## Density of states near the Fermi level, defect formation energy, maximum shift of a host atom and outward shift of the neighbours, point defects in crystals that contain titanium

The table lists density of states near the Fermi level, defect formation energy, maximum shift of a host atom and outward shift of the neighbours for 7 point defects in crystals that contain titanium. All values are calculated with PBE in Quantum ESPRESSO.

```
crystal    crystal structure                                                                                    defect  DOS within 0.4 eV of the Fermi level (states/eV per atom)  defect formation energy (eV)  max. shift of a host atom (Å)  mean outward shift of neighbours (Å)
Ti2NbAl5                Pmm2  Nb-on-Al antisite (site 2 of 5), −3% biaxial strain in the (100) plane, cell of 32 atoms                                                        0.6                         0.886                           0.07                                  0.00
HfTiN                 Pmn2_1                                                       Hf-on-Ti antisite, cell of 24 atoms                                                        0.5                         0.203                           0.08                                  0.06
Ti2Zn                 I4/mmm                                                              Zn vacancy, cell of 26 atoms                                                        0.9                         1.614                           0.08                                 −0.01
Ti4ZnSiC2              P-6m2                                                Ti vacancy (site 2 of 2), cell of 31 atoms                                                        0.5                         4.476                           0.11                                  0.08
TiNbCo4                F-43m                                                       Co-on-Ti antisite, cell of 24 atoms                                                        1.5                         1.037                           0.16                                 −0.04
Ti2SiGe                 Pmmm                                         Si-on-Ti antisite (site 2 of 2), cell of 32 atoms                                                        0.6                         1.578                           0.20                                  0.01
TiNiCu                  I4mm                                                       Ti-on-Cu antisite, cell of 27 atoms                                                        0.8                         1.476                           0.21                                  0.04
```

Mostly, a crystal with a higher density of states near the Fermi level has a smaller outward shift of the neighbours. The Ti-on-Cu antisite in TiNiCu and the Nb-on-Al antisite in Ti2NbAl5 go against this. The Ti-on-Cu antisite in TiNiCu has the higher density of states near the Fermi level (0.8 states/eV per atom against 0.6 states/eV per atom) but a larger outward shift of the neighbours (0.04 Å against 0.00 Å). The largest outward shift of the neighbours belongs to the Ti vacancy in Ti4ZnSiC2 at 0.08 Å, the smallest outward shift of the neighbours to the Co-on-Ti antisite in TiNbCo4 at −0.04 Å. The defects are neutral, and their energies refer to atoms exchanged with the pure elements.